## Values of volume per atom and density of states near the Fermi level for crystals that contain zirconium

Listed are 14 crystals that contain zirconium with their volume per atom and density of states near the Fermi level, each calculated with LDA in GPAW.

```
crystal    structure  volume per atom (Å³)  DOS within 0.2 eV of the Fermi level (states/eV per atom)
ZrNbSiGe        Pmm2                 16.71                                                      0.484
ZrC        rock salt                 12.42                                                      0.151
ZrHf       CsCl type                 20.76                                                      1.602
ZrZn6W        P4/mmm                 14.25                                                      0.299
ZrNi2Sn      Heusler                 14.61                                                      0.549
ZrTa2         I4/mmm                 18.57                                                      1.321
Mg3Zr3Tl2       Amm2                 20.80                                                      0.751
Zr2TiC3       I4/mmm                 11.60                                                      0.138
Zr3Ag3Sn2       P4mm                 19.17                                                      0.417
ZrTiN2          R-3m                 10.30                                                      0.377
ZrTaSi4         F222                 14.90                                                      0.215
Zr2TaC3        P-3m1                 11.79                                                      0.252
ZrTaC2          R-3m                 11.49                                                      0.282
ZrInCu2      Heusler                 15.40                                                      0.322
```

- The density of states near the Fermi level of ZrHf, 1.602 states/eV per atom, is the highest in the table, and that of Zr2TiC3, 0.138 states/eV per atom, is the lowest.
- Where the volume per atom is larger, the density of states near the Fermi level is mostly higher too.
- An exception is ZrTaSi4: its volume per atom is larger than that of ZrTiN2 (14.90 Å³ against 10.30 Å³), yet its density of states near the Fermi level is lower (0.215 states/eV per atom against 0.377 states/eV per atom).
- Although the volume per atom of ZrHf (20.76 Å³) is close to that of Mg3Zr3Tl2 (20.80 Å³), their density of states near the Fermi level differs clearly: 1.602 states/eV per atom against 0.751 states/eV per atom.